# Effective hole mass and band gap of crystals that contain aluminium

For 6 crystals that contain aluminium, the table gives the effective hole mass and band gap, as calculated with r2SCAN in GPAW. Unlike the other columns, the mean atomic mass is not a result of the calculations but of the formula.

```
crystal,mean atomic mass (u),hole mass (mₑ),band gap (eV)
LaScAl2O6 (P4/mmm),33.4,0.86,2.4
AlGa2Ag3S6 (P31c),56.9,0.61,1.5
Al3AsP2 (Pmm2),36.3,0.43,1.6
Al5AsP4 (I-4),33.4,0.35,1.9
Al4Sb3As (I-42m),68.5,0.22,1.4
AlSb (zinc blende),74.4,0.20,1.5
```

The band gap is largest for LaScAl2O6 (2.4 eV) and smallest for Al4Sb3As (1.4 eV). The band gap tends to be smaller where the mean atomic mass is higher. An exception: the mean atomic mass of AlSb is higher than that of Al4Sb3As (74.4 u against 68.5 u), but its band gap is larger (1.5 eV against 1.4 eV).